**Crystals of space group R-3m that contain carbon: lattice parameter a, Fermi velocity and density of states near the Fermi level**

This table collects calculated lattice parameter a, Fermi velocity and density of states near the Fermi level for 6 crystals of space group R-3m that contain carbon. The calculations were carried out in CP2K with rev-vdW-DF2. The mean atomic mass in the table is not a calculated result, as it follows directly from the chemical formula.

```
crystal  mean atomic mass (u)  a (Å)  mean Fermi velocity (×10⁵ m/s)  DOS within 0.2 eV of the Fermi level (states/eV per atom)
HfTaC2                  95.87   3.20                           7.556                                                      0.275
Hf2CN                   95.75   3.22                           9.183                                                      0.223
TaNbC2                  74.47   3.16                           7.291                                                      0.338
TaVC2                   63.98   3.07                           4.852                                                      0.411
Zr2CN                   52.12   3.28                           8.199                                                      0.257
Ti2CN                   30.44   3.02                           5.992                                                      0.332
```

Crystals whose Fermi velocity is higher mostly turn out to have a lower density of states near the Fermi level. One exception concerns TaNbC2 and Ti2CN. The Fermi velocity is higher for TaNbC2 (7.291 ×10⁵ m/s) than for Ti2CN (5.992 ×10⁵ m/s), while the density of states near the Fermi level of TaNbC2, at 0.338 states/eV per atom, is higher than that of Ti2CN, at 0.332 states/eV per atom. The 3 crystals that contain tantalum have a mean density of states near the Fermi level of 0.341 states/eV per atom, whereas the others have a mean of 0.271 states/eV per atom. Along Ti2CN 0.332 states/eV per atom, Zr2CN 0.257 states/eV per atom, Hf2CN 0.223 states/eV per atom the density of states near the Fermi level drops with each step down the group. The density of states near the Fermi level is highest for TaVC2, at 0.411 states/eV per atom, and lowest for Hf2CN, at 0.223 states/eV per atom.